# Heat capacity at 300 K and volume per atom for a set of crystals of three elements

Here you find 8 crystals of three elements with their heat capacity at 300 K and volume per atom, all calculated with PBEsol using VASP.

\begin{tabular}{lrrr}
\hline
crystal & structure & isobaric heat capacity at 300 K (J/(K·mol of atoms)) & volume per atom (Å³) \\
\hline
AlIn3Sb4 & P-43m & 24 & 33.18 \\
Y2AsP & P4/mmm & 24 & 22.88 \\
Mg3CdAg4 & Im-3m & 25 & 17.79 \\
Li9BiSb2 & Immm & 23 & 17.50 \\
ZrBeSi & P6\_3/mmc & 19 & 14.25 \\
Fe2SeS3 & Pm & 21 & 13.75 \\
Sc3AlN4 & I4/mmm & 19 & 10.58 \\
ZrCO4 & I4\_1/amd & 15 & 9.34 \\
\hline
\end{tabular}

The heat capacity at 300 K ranges from 15 J/(K·mol of atoms) for ZrCO4 up to 25 J/(K·mol of atoms) for Mg3CdAg4. On the whole, volume per atom rises with heat capacity at 300 K in this table, though not in every case. There are exceptions, such as Mg3CdAg4 and AlIn3Sb4: Mg3CdAg4 has the higher heat capacity at 300 K (25 J/(K·mol of atoms) against 24 J/(K·mol of atoms)), yet its volume per atom is smaller (17.79 Å³ against 33.18 Å³).